This page collects calculated elastic constant C11 and band gap for 12 crystals that contain sulfur. The calculations used AM05 as implemented in SIESTA.

```
crystal	C11 (GPa)	band gap (eV)
LiAl5S8 (F-43m)	107.49	2.107
NbCu3S4 (P-43m)	100.40	1.717
CdS (wurtzite)	81.43	1.344
ZrSF2 (P4/mmm)	216.12	1.124
Al5AuS8 (F-43m)	120.60	1.034
CaCu2S2 (I4/mmm)	153.50	1.023
PbS (zinc blende)	42.66	0.880
Pb3SeS2 (P-3m1)	94.51	0.422
Cu2PbS2 (I4/mmm)	130.52	0.156
TiSF2 (P4/mmm)	236.28	0.153
Sn5Te4S (I4/mmm)	82.92	0.000
Ge3SeS2 (P-3m1)	129.06	0.000
```

Across the table the elastic constant C11 ranges from 42.66 GPa for PbS to 236.28 GPa for TiSF2. The band gap varies without a clear pattern when the crystals are ordered by elastic constant C11. With an elastic constant C11 of 81.43 GPa for CdS and 82.92 GPa for Sn5Te4S, the two are close in elastic constant C11, yet their band gaps differ clearly: 1.344 eV against 0.000 eV.